We calculated the electron affinity, ionisation energy and surface energy relative to the bulk and H2 of 8 films that contain germanium with PBE, using GPAW, and collected the results in this table.

| crystal | crystal structure | film | electron affinity (eV) | ionisation energy (eV) | surface energy against bulk and H2 (J/m²) |
|---|---|---|---|---|---|
| Ge2Sn(010) | Imm2 | 12.8 Å, H-capped | 4.3 | 4.41 | 0.4 |
| SiGe5(010) | Imm2 | 12.1 Å, H-capped | 3.8 | 4.43 | 0.4 |
| SiGe(110) | zinc blende | 13.9 Å, H-capped | 3.5 | 4.49 | 0.2 |
| Si2Ge3Sn(11-20) | P3m1 | 8.2 Å, H-capped | 3.5 | 4.56 | 0.2 |
| GeSn(110) | zinc blende | 6.6 Å, H-capped | 3.8 | 4.67 | 0.4 |
| SiGeSn(010) | Cm | 6.3 Å, H-capped | 3.4 | 4.77 | 0.3 |
| SiGe2Sn(110) | I-42d | 4.2 Å, H-capped | 3.2 | 4.99 | 0.3 |
| Si4Ge(100) | C2/m | 5.6 Å, H-capped | 3.3 | 5.13 | 0.3 |

The highest ionisation energy in the table belongs to Si4Ge(100), at 5.13 eV, and the lowest ionisation energy belongs to Ge2Sn(010), at 4.41 eV. There is a general tendency here: the ionisation energy is mostly lower where the electron affinity is larger. GeSn(110) and SiGe(110) go against the trend. With 3.8 eV against 3.5 eV, GeSn(110) has the larger electron affinity, yet its ionisation energy of 4.67 eV is higher than the 4.49 eV of SiGe(110).